# Volume per atom, density and density of states near the Fermi level of crystals that contain indium

The table below collects the volume per atom, density and density of states near the Fermi level for 17 crystals that contain indium, computed with PBE in ABINIT 10.8.3. Keep in mind that the mean atomic mass is not an output of the calculations, because the formula fixes it.

| crystal | structure | volume per atom (Å³) | mean atomic mass (u) | density (g/cm³) | DOS within 0.2 eV of the Fermi level (states/eV per atom) |
|---|---|---|---|---|---|
| Mn3InC | Pm-3m | 12.27 | 58.3 | 7.9 | 1.056 |
| Zr3Ti3In2C2 | P-4m2 | 17.34 | 67.1 | 6.4 | 0.664 |
| InAs | rock salt | 23.78 | 94.9 | 6.6 | 0.606 |
| CrInCN | P4/mmm | 11.64 | 48.2 | 6.9 | 0.500 |
| ScIn3 | Cu3Au type | 23.39 | 97.4 | 6.9 | 0.498 |
| In3Ag | P-6m2 | 24.57 | 113.1 | 7.6 | 0.433 |
| In2SbAs | P-4m2 | 33.06 | 106.6 | 5.4 | 0.422 |
| InCu | P4/mmm | 17.82 | 89.2 | 8.3 | 0.368 |
| TiInCN | P4/mmm | 11.92 | 47.2 | 6.6 | 0.324 |
| AlInAu | half-Heusler | 21.58 | 112.9 | 8.7 | 0.310 |
| CaAl2In2 | Imm2 | 24.93 | 64.7 | 4.3 | 0.301 |
| InCu3 | Cu3Au type | 14.40 | 76.4 | 8.8 | 0.296 |
| GaInAsN | Pmm2 | 19.47 | 68.4 | 5.8 | 0.235 |
| In2CO | P-6m2 | 15.98 | 64.4 | 6.7 | 0.137 |
| GaInSbAs | R3m | 30.10 | 95.3 | 5.3 | 0.115 |
| AlInSbP | P3m1 | 27.93 | 73.6 | 4.4 | 0.079 |
| InBP2 | R3m | 18.54 | 46.9 | 4.2 | 0.055 |

Of all the crystals here, In2SbAs gives the largest volume per atom, 33.06 Å³, and CrInCN the smallest volume per atom, 11.64 Å³. Broadly, crystals with a larger volume per atom also have a higher mean atomic mass, though not every pair follows this.

One exception is CaAl2In2 against InCu: CaAl2In2 has the larger volume per atom (24.93 Å³ against 17.82 Å³), yet its mean atomic mass is lower, 64.7 u against 89.2 u. Look also at AlInSbP and AlInAu. With 27.93 Å³ against 21.58 Å³, AlInSbP has the larger volume per atom, but its mean atomic mass of 73.6 u is lower than the 112.9 u of AlInAu, so this pair breaks the tendency as well. Now In3Ag and CaAl2In2 are almost equal in volume per atom, 24.57 Å³ and 24.93 Å³, yet their mean atomic mass differs clearly, 113.1 u against 64.7 u. The 3 crystals that contain antimony have a mean volume per atom of 30.36 Å³, and the rest a mean of 18.40 Å³.